Computed mean nearest-neighbour distance, density of states near the Fermi level and maximum zone-centre phonon frequency without LO shift for crystals of two elements

For 7 crystals of two elements, the following table gives the mean nearest-neighbour distance, density of states near the Fermi level and maximum zone-centre phonon frequency without LO shift as calculated with AM05 in Quantum ESPRESSO.

```
crystal               mean nearest-neighbour distance (Å)  DOS within 0.2 eV of the Fermi level (states/eV per atom)  max. phonon at Γ, no LO shift (cm⁻¹)
ScN (rock salt)                                     2.235                                                      0.030                                300.21
Ir2Sb (antifluorite)                                2.592                                                      0.322                                229.46
YMg (CsCl type)                                     3.268                                                      1.252                                229.08
LaMg (CsCl type)                                    3.397                                                      0.994                                204.48
InRh (CsCl type)                                    2.761                                                      0.561                                180.95
MgTl (CsCl type)                                    3.138                                                      0.382                                152.98
ZnTe (rock salt)                                    2.826                                                      0.494                                 88.14
```

Of all the crystals in the table, LaMg has the largest mean nearest-neighbour distance at 3.397 Å, while ScN has the smallest mean nearest-neighbour distance at 2.235 Å. The density of states near the Fermi level and the mean nearest-neighbour distance mostly go up together in this table: a higher density of states near the Fermi level usually comes with a larger mean nearest-neighbour distance. InRh goes against this: its density of states near the Fermi level is higher than that of MgTl (0.561 states/eV per atom against 0.382 states/eV per atom), yet its mean nearest-neighbour distance is smaller (2.761 Å against 3.138 Å).